**The volume per atom, Poisson's ratio and band gap of crystals of four elements**

In this section we turn to 10 crystals of four elements, whose volume per atom, Poisson's ratio and band gap were calculated with r2SCAN using VASP and are set out in the table below. The mean atomic mass is listed alongside the calculated values, although it follows simply from the composition given by the formula.

| crystal | structure | volume per atom (Å³) | Poisson's ratio | mean atomic mass (u) | band gap (eV) |
|---|---|---|---|---|---|
| CaGe2PbO6 | Fm-3m | 10.9 | 0.24 | 48.85 | 0.67 |
| KLaZr2O6 | P4/mmm | 14.1 | 0.28 | 45.64 | 3.59 |
| Ba2YTaO6 | Fm-3m | 15.2 | 0.26 | 64.05 | 3.98 |
| Al3GaAs3P | R3m | 22.2 | 0.25 | 50.80 | 1.60 |
| Ca6SiSnN2 | Fm-3m | 22.8 | 0.23 | 41.53 | 0.00 |
| Al2CuAuSe4 | I-4 | 22.8 | 0.39 | 78.80 | 1.06 |
| GaInCu2Se4 | I-4 | 23.2 | 0.32 | 78.44 | 0.32 |
| Cd2Sn2AsP3 | C2 | 26.2 | 0.29 | 78.76 | 0.56 |
| In3CuP2Te2 | P-4m2 | 27.9 | 0.29 | 90.64 | 0.28 |
| Cd2Si2Sb3As | C2 | 28.7 | 0.28 | 90.15 | 0.54 |

Comparing the Poisson's ratio with the mean atomic mass, one finds that the two mostly rise together, a higher Poisson's ratio going with a higher mean atomic mass in most of the table. A departure from this tendency is seen for GaInCu2Se4 and Cd2Si2Sb3As. Of the two, GaInCu2Se4 has the higher Poisson's ratio, 0.32 compared with 0.28, whereas its mean atomic mass, 78.44 u, is lower than the 90.15 u of Cd2Si2Sb3As.